## Distance to the site's neighbours, maximum gap near the Fermi level and change in volume per atom of point defects in crystals that contain magnesium: calculated values

Calculations were carried out with VASP at the PBE level for 18 point defects in crystals that contain magnesium. The distance to the site's neighbours, maximum gap near the Fermi level and change in volume per atom obtained are listed below.

<table>
<tr><th>crystal</th><th>crystal structure</th><th>defect</th><th>mean distance to neighbours (Å)</th><th>max. gap near the Fermi level (eV)</th><th>change in volume (%)</th></tr>
<tr><td>Sr2MgB2O6</td><td>C2/m</td><td>25% Ge</td><td>1.7712</td><td>2.2</td><td>6.006</td></tr>
<tr><td>MgZn4O5</td><td>R3m</td><td>6.25% Al</td><td>1.8202</td><td>0.9</td><td>−0.218</td></tr>
<tr><td>MgI2O6</td><td>P2_1</td><td>4.17% F</td><td>1.9795</td><td>1.4</td><td>1.386</td></tr>
<tr><td>MgGa2O4</td><td>spinel</td><td>Li-doped, cell of 28 atoms</td><td>2.0017</td><td>3.3</td><td>−0.307</td></tr>
<tr><td>MgSn2O3</td><td>P2_1/m</td><td>Au-doped, cell of 24 atoms</td><td>2.1643</td><td>0.4</td><td>1.986</td></tr>
<tr><td>Mg2SnO4</td><td>Imma</td><td>In-doped, cell of 28 atoms</td><td>2.1796</td><td>2.5</td><td>0.647</td></tr>
<tr><td>LiMgVO4</td><td>Cmcm</td><td>P-doped, cell of 28 atoms</td><td>2.1990</td><td>1.1</td><td>5.714</td></tr>
<tr><td>Mg2SiSnN4</td><td>C2</td><td>Bi-doped, cell of 32 atoms</td><td>2.2443</td><td>1.1</td><td>1.801</td></tr>
<tr><td>SrMg2N2</td><td>P-3m1</td><td>5.56% Sb</td><td>2.2877</td><td>0.7</td><td>2.075</td></tr>
<tr><td>Mg4SiGeO8</td><td>P3m1</td><td>Li-doped, cell of 28 atoms</td><td>2.2966</td><td>3.8</td><td>2.259</td></tr>
<tr><td>Mg3ZnO4</td><td>P2_1/m</td><td>P-doped, cell of 32 atoms</td><td>2.3593</td><td>1.3</td><td>6.045</td></tr>
<tr><td>MgZn2O3</td><td>Cm</td><td>Br-doped, cell of 36 atoms</td><td>2.5446</td><td>1.4</td><td>4.884</td></tr>
<tr><td>MgHgSe2</td><td>P-4m2</td><td>S-doped, cell of 32 atoms</td><td>2.5538</td><td>0.6</td><td>−0.901</td></tr>
<tr><td>Mg2Zn2HgTe5</td><td>R3m</td><td>Ag-doped, cell of 30 atoms</td><td>2.7660</td><td>0.5</td><td>−0.578</td></tr>
<tr><td>Mg3Se2S</td><td>I-4m2</td><td>10% Sb</td><td>2.7880</td><td>1.3</td><td>1.921</td></tr>
<tr><td>LiMgP</td><td>P-62m</td><td>5.56% Te</td><td>2.8788</td><td>0.3</td><td>2.308</td></tr>
<tr><td>MgZnSe2</td><td>P3m1</td><td>I-doped, cell of 36 atoms</td><td>2.9643</td><td>1.2</td><td>3.179</td></tr>
<tr><td>YbMg2BiSb</td><td>P3m1</td><td>25% K</td><td>3.4017</td><td>0.8</td><td>2.938</td></tr>
</table>

No systematic dependence of the distance to the site's neighbours on the change in volume per atom can be discerned from these data. The extremes of the change in volume per atom are given by P-doped Mg3ZnO4 with 6.045 % at the upper end and by S-doped MgHgSe2 with −0.901 % at the lower end.